For 11 crystals that contain sodium, the density, minimum optical phonon frequency and maximum zone-centre phonon frequency without LO shift were calculated with PET-OMAD-S using UPET, and the results are collected in the table below. Unlike the other columns, the mean atomic mass was not calculated. It is fixed by the formula of each crystal.

| crystal | structure | mean atomic mass (u) | density (g/cm³) | min. optical phonon at Γ (cm⁻¹) | max. phonon at Γ, no LO shift (cm⁻¹) |
|---|---|---|---|---|---|
| NaInS2 | R-3m | 50 | 4.0 | 121 | 278.5 |
| KNaCl2 | R-3m | 33 | 2.1 | 110 | 186.5 |
| KNaPdH4 | I-4m2 | 25 | 2.6 | 87 | 1867.9 |
| NaBe2Ge2 | P4/nmm | 37 | 4.1 | 84 | 545.7 |
| BaNaP | P-62m | 64 | 3.8 | 65 | 199.9 |
| NaLiC2 | C2 | 13 | 1.5 | 58 | 1873.8 |
| Na2HgCl3 | P-3m1 | 59 | 4.1 | 45 | 209.5 |
| Na4AsBr | I4/mmm | 41 | 2.4 | 43 | 201.3 |
| NaYBi6 | P4/mmm | 171 | 9.7 | 37 | 135.7 |
| Na6GeTe | Pmmm | 42 | 1.9 | −57 | 243.8 |
| Na6TeC | Pmmm | 35 | 1.8 | −86 | 313.8 |

Of the crystals in the table, NaLiC2 has the highest maximum zone-centre phonon frequency without LO shift (1873.8 cm⁻¹) and NaYBi6 the lowest maximum zone-centre phonon frequency without LO shift (135.7 cm⁻¹). On the whole, the mean atomic mass is lower where the maximum zone-centre phonon frequency without LO shift is higher. The trend does not hold everywhere. Compare NaInS2 and KNaCl2, with a maximum zone-centre phonon frequency without LO shift of 278.5 cm⁻¹ and 186.5 cm⁻¹ respectively. Although NaInS2 has the higher maximum zone-centre phonon frequency without LO shift, its mean atomic mass of 50 u is higher than the 33 u found for KNaCl2.

In the table of phonon frequencies, a negative value is the usual way of writing an imaginary frequency. An imaginary frequency means that the structure is not stable in this form.